Listed below are the lattice parameter a and density of 6 crystals of space group Imm2 that contain arsenic. All values were calculated at the PBE+D3(BJ) level, with GPAW used throughout.

| crystal | a (Å) | density (g/cm³) |
|---|---|---|
| Al2BAs2P | 3.67 | 3.660 |
| Ga3AsP2 | 3.93 | 4.465 |
| Al3SbAs2 | 4.12 | 3.944 |
| Al3Sb2As | 4.24 | 4.128 |
| Ga3Sb2As | 4.24 | 5.446 |
| In3Sb2As | 4.52 | 5.656 |

Where the lattice parameter a is larger, the density is mostly higher too. Al3SbAs2 goes against this: its lattice parameter a is larger than that of Ga3AsP2 (4.12 Å against 3.93 Å), yet its density is lower (3.944 g/cm³ against 4.465 g/cm³). Among the crystals listed, the lattice parameter a is largest for In3Sb2As, at 4.52 Å, and smallest for Al2BAs2P, at 3.67 Å.